# Table of mean nearest-neighbour distance and density of states near the Fermi level for crystals of four elements

For 11 crystals of four elements, the table gives the mean nearest-neighbour distance and density of states near the Fermi level as calculated with PBEsol in GPAW 26.7.0.

```
crystal     structure  mean nearest-neighbour distance (Å)  DOS within 0.2 eV of the Fermi level (states/eV per atom)
ZnSi2GeN4         I-4                                1.860                                                        0.1
Ba2TaOsO6      P4/mmm                                2.158                                                        0.4
Nb4VC2N3        P-6m2                                2.179                                                        0.5
Pd2PtRuGe4         Pm                                2.462                                                        0.4
CaNiAgP2        I-4m2                                2.472                                                        0.3
NiCu4AgSn2         Pm                                2.597                                                        0.4
W2MoSi4Ge2       Fmm2                                2.601                                                        0.1
Mg2CdSnS4      P4/mmm                                2.639                                                        0.1
InAg7AuBi          Pm                                2.862                                                        0.3
Cs2WI3Br3         R3m                                2.889                                                        1.1
GaIn2Te2Se       P3m1                                2.928                                                        0.4
```

The largest mean nearest-neighbour distance belongs to GaIn2Te2Se (2.928 Å), the smallest mean nearest-neighbour distance to ZnSi2GeN4 (1.860 Å). In this table, the mean nearest-neighbour distance and the density of states near the Fermi level show no clear relation. For Cs2WI3Br3, the mean nearest-neighbour distance is 2.889 Å and the density of states near the Fermi level is 1.1 states/eV per atom. For GaIn2Te2Se, these are 2.928 Å and 0.4 states/eV per atom. The mean nearest-neighbour distance is nearly the same, the density of states near the Fermi level clearly is not.